Calculations with PBE in VASP were carried out for 16 crystals of space group R3, and the resulting maximum atomic spin moment, mean nearest-neighbour distance and density are collected in the table. The mean atomic mass in the table is not a result of the calculations but follows directly from the formula.

```
crystal,max. spin moment of an atom (μB),mean nearest-neighbour distance (Å),density (g/cm³),mean atomic mass (u)
Ti2MnZnO6,4.328,1.927,4.789,31
Na2V3MnO8,4.240,1.977,3.941,27
LuFeBi2O6,3.962,2.113,8.719,74
Mn2BiSbO6,3.757,2.034,6.987,54
LaYCr2O6,2.628,2.048,6.124,43
Fe4Co3,2.551,2.489,8.295,57
CoNi2WO6,2.423,1.963,7.238,46
TiCo3O6,2.387,1.905,5.642,32
CrNiO3,2.292,1.933,5.556,32
Fe3RuSn4,1.864,2.636,9.180,93
AlNi2SbO6,1.474,1.970,5.870,36
V2CdGeO6,1.389,1.924,5.200,38
CoIrW3Mo3,1.029,2.531,14.841,136
Sc2AlRuO6,0.747,1.975,4.852,31
TiGa3O6,0.746,1.965,5.631,35
LaTiRu2O6,0.499,2.049,6.684,48
```

Within this table, maximum atomic spin moment cannot be predicted from mean atomic mass in any evident way. The smallest maximum atomic spin moment is obtained for LaTiRu2O6 (0.499 μB) and the largest maximum atomic spin moment for Ti2MnZnO6 (4.328 μB).